Here is what I got for 13 films with (100) faces that contain nitrogen. The table lists their surface energy, density of states near the Fermi level and work function, all calculated with PBEsol in SIESTA.

| crystal | crystal structure | film | surface energy (J/m²) | DOS within 0.2 eV of the Fermi level (states/eV per atom) | work function (eV) |
|---|---|---|---|---|---|
| Nb2V2CN3(100) | Imm2 | 5.7 Å | 3.288 | 0.714 | 3.7 |
| Ti4CN(100) | I-4m2 | 6.2 Å | 2.198 | 0.727 | 3.1 |
| Zr2Ti2NbN5(100) | C2/m | 4.5 Å | 3.026 | 0.625 | 3.2 |
| InAg2IN2(100) | I-4m2 | 6.4 Å | 0.699 | 0.467 | 4.9 |
| VWN2(100) | Imm2 | 5.6 Å | 3.160 | 0.681 | 4.2 |
| Nb2CN(100) | Imm2 | 4.5 Å | 3.379 | 0.802 | 3.6 |
| TaNbCN(100) | Pmm2 | 7.8 Å | 3.102 | 0.467 | 3.6 |
| Zr2N(100) | rutile | 5.4 Å | 2.622 | 1.294 | 2.6 |
| TaNb3N4(100) | Imm2 | 7.4 Å | 3.081 | 0.503 | 3.7 |
| RuAsN(100) | Pmn2_1 | 7.1 Å | 1.740 | 0.567 | 4.3 |
| Ti2Mo2CN(100) | Imm2 | 4.2 Å | 2.248 | 0.904 | 3.3 |
| HfTiN(100) | Pmn2_1 | 9.4 Å | 2.852 | 0.764 | 2.7 |
| Ti4MoN5(100) | C2/m | 17.2 Å | 3.092 | 0.373 | 3.7 |

The density of states near the Fermi level and the work function run against each other fairly well: a higher density of states near the Fermi level mostly means a smaller work function, with some exceptions. I'd point to VWN2(100) and TaNbCN(100) as one exception. The density of states near the Fermi level is 0.681 states/eV per atom for VWN2(100) and 0.467 states/eV per atom for TaNbCN(100), while the work function is 4.2 eV for VWN2(100) and 3.6 eV for TaNbCN(100), so the work function of VWN2(100) is larger despite its higher density of states near the Fermi level.